The table lists mean nearest-neighbour distance and formation energy for 8 crystals of four elements, calculated with LDA in VASP 6.6.1. Mean atomic mass comes from the formula alone, not from the calculations.

| crystal | structure | mean atomic mass (u) | mean nearest-neighbour distance (Å) | formation energy (eV/atom) |
|---|---|---|---|---|
| LiLaSn2O6 | Pmm2 | 48 | 2.07 | -2.47 |
| Al3Ga5Sb3As5 | P3m1 | 73 | 2.48 | -0.23 |
| AlGa4InSb6 | Pm | 96 | 2.64 | -0.10 |
| ZrTiSiGe | Pmmm | 60 | 2.69 | -0.58 |
| BaCdAsF | P4/nmm | 86 | 2.67 | -1.99 |
| YInAgAu3 | R3m | 150 | 2.86 | -0.45 |
| Hf3Ti2MoN6 | P-62m | 68 | 2.15 | -1.87 |
| La2TiNiO6 | Fm-3m | 48 | 2.07 | -3.18 |

As a rule, though not without exceptions, a crystal with a larger mean nearest-neighbour distance also has a higher mean atomic mass. ZrTiSiGe and Al3Ga5Sb3As5 run against this: ZrTiSiGe has the larger mean nearest-neighbour distance (2.69 Å against 2.48 Å), yet its mean atomic mass is lower, 60 u against 73 u.